### Listing of band gaps for crystals of space group P4mm that contain tungsten

The table lists band gaps for 6 crystals of space group P4mm that contain tungsten, calculated with revTPSS in VASP 6.6.1. The geometries are those relaxed beforehand with r2SCAN. The calculations do not produce the mean atomic mass. The formula determines it.

```
crystal     band gap (eV)  mean atomic mass (u)
WSO6                  1.5                    39
WTeO6                 1.1                    51
WSeO6                 0.6                    45
WMoSi3Ge              0.0                    73
W2Mo2Si7Ge            0.0                    69
AlCoCuW               0.0                    83
```

Crystals with a larger band gap tend to have a lower mean atomic mass. Not every pair follows the rule. The band gap of WTeO6 is larger than that of WSeO6, 1.1 eV against 0.6 eV, yet its mean atomic mass, 51 u, is higher than that of WSeO6, 45 u. Crystals that contain oxygen (3 in the table) average 1.1 eV in band gap, against 0.0 eV for the others.